Below are band gap and mean nearest-neighbour distance of 10 crystals that contain strontium. All values were calculated with r2SCAN in VASP.

```
crystal              band gap (eV)  mean nearest-neighbour distance (Å)
SrCaHf2O6 (P4mm)               4.3                               2.1364
SrI2 (fluorite)                3.6                               3.4831
SrCaOsH6 (F-43m)               2.9                               1.9249
Sr2Ti3PbO9 (P4/mmm)            2.3                               2.1187
Sr4P2O (I4/mmm)                1.5                               2.6992
SrVN2 (P2_1/c)                 0.5                               2.0108
SrW2O6 (P-31m)                 0.0                               2.0382
SrB6 (Pm-3m)                   0.0                               1.9017
SrBi2Se6 (P-31m)               0.0                               2.7348
BaSr2PbO (P4/mmm)              0.0                               2.8599
```

For SrCaHf2O6 and Sr2Ti3PbO9 the mean nearest-neighbour distance is close, 2.1364 Å and 2.1187 Å, while the band gap is clearly apart, 4.3 eV and 2.3 eV. Here the mean nearest-neighbour distance says little about the band gap.